**Surface energy and mean nearest-neighbour distance of films that contain niobium**

The table below lists the surface energy and mean nearest-neighbour distance of 10 films that contain niobium, calculated with SevenNet-0 in SevenNet.

| crystal | crystal structure | film | surface energy (J/m²) | mean nearest-neighbour distance (Å) |
|---|---|---|---|---|
| Nb2O5(010) | Pmmn | 6.4 Å | 0.614 | 1.8881 |
| Hf2NbN3(001) | Immm | 19.0 Å | 2.307 | 2.1837 |
| Nb3Co8(100) | C2/m | 4.0 Å | 2.361 | 2.4326 |
| NbN(11-20) | WC type | 8.8 Å | 2.099 | 2.1543 |
| NbC(001) | rock salt | 8.9 Å | 1.437 | 2.1127 |
| NbMoCN(11-20) | P3m1 | 4.4 Å | 1.857 | 2.1093 |
| NbMo(100) | Cmmm | 9.6 Å | 2.713 | 2.7165 |
| LiNbO3(001) | C2/c | 9.8 Å | 1.690 | 1.8780 |
| Nb5CN4(110) | I4/m | 19.7 Å | 1.002 | 2.1322 |
| Nb2CN(100) | Imm2 | 7.5 Å | 1.979 | 2.1523 |

The surface energy ranges from 0.614 J/m² for Nb2O5(010) to 2.713 J/m² for NbMo(100). In general, the larger the mean nearest-neighbour distance, the higher the surface energy, although the trend is not strict. The trend does not hold for every pair. Nb5CN4(110) has the larger mean nearest-neighbour distance (2.1322 Å against 2.1093 Å), yet its surface energy is lower than that of NbMoCN(11-20) (1.002 J/m² against 1.857 J/m²).